**Crystals that contain gold: density and mean nearest-neighbour distance**

For 8 crystals that contain gold, I ran PBEsol calculations in VASP and collected the density and mean nearest-neighbour distance in the table below.

```
crystal            density (g/cm³)  mean nearest-neighbour distance (Å)
TaAu (CsCl type)            18.032                                 2.83
CuAu2Sn (Pmm2)              13.899                                 2.75
Cu2Ag3AuSn2 (Pm)            10.842                                 2.76
TiAlAu (P6_3/mmc)            9.447                                 2.64
SrAuAs (P6_3/mmc)            8.252                                 2.82
La2CuAuSe4 (Pma2)            7.588                                 2.60
Al4CuAu (I422)               6.424                                 2.61
KAuF4 (I4/mcm)               5.028                                 2.06
```

There is a tendency for the mean nearest-neighbour distance to be larger where the density is higher. CuAu2Sn has a higher density than SrAuAs (13.899 g/cm³ vs. 8.252 g/cm³), yet the mean nearest-neighbour distance of CuAu2Sn is smaller: 2.75 Å vs. 2.82 Å.